Calculated density, maximum atomic spin moment and formation energy of crystals that contain tellurium

This exercise uses calculated data for 9 crystals that contain tellurium. The table gives density, maximum atomic spin moment and formation energy, obtained with PBE in VASP. Measured volumes are usually slightly smaller than those from PBE. So the calculated densities are slightly too low.

| crystal | structure | density (g/cm³) | max. spin moment of an atom (μB) | formation energy (eV/atom) |
|---|---|---|---|---|
| Co3PtTe4 | P2/m | 9.70 | 0.708 | −0.0636 |
| FeBiTe3 | cubic perovskite | 7.84 | 2.356 | 0.2864 |
| Cr5Te8 | P-3m1 | 6.43 | 3.100 | −0.1994 |
| MnFeTe2 | P-3m1 | 7.65 | 3.642 | −0.0320 |
| MnZnTe2 | C2/m | 6.50 | 3.998 | −0.1255 |
| MnCdTe2 | P-3m1 | 6.54 | 4.207 | −0.1590 |
| MnCdTe2 | P312 | 6.51 | 4.260 | −0.1480 |
| MgMnTe2 | P-3m1 | 5.39 | 4.265 | −0.4447 |
| MnCdTe2 | P4/mmm | 6.54 | 4.297 | −0.1387 |

The density ranges from 5.39 g/cm³ for MgMnTe2 to 9.70 g/cm³ for Co3PtTe4. So Co3PtTe4 has the highest value, and MgMnTe2 has the lowest. There is a general trend between the density and the formation energy. It is not strict, but a higher density mostly means a higher formation energy. An example against the trend is MnCdTe2 (P-3m1) compared with MnZnTe2. With 6.54 g/cm³ against 6.50 g/cm³, MnCdTe2 (P-3m1) has the higher density. Its formation energy, however, is lower: −0.1590 eV/atom against −0.1255 eV/atom. The mean density depends on the group. It is 6.52 g/cm³ for the 6 crystals that contain manganese. It is 7.99 g/cm³ for those that do not.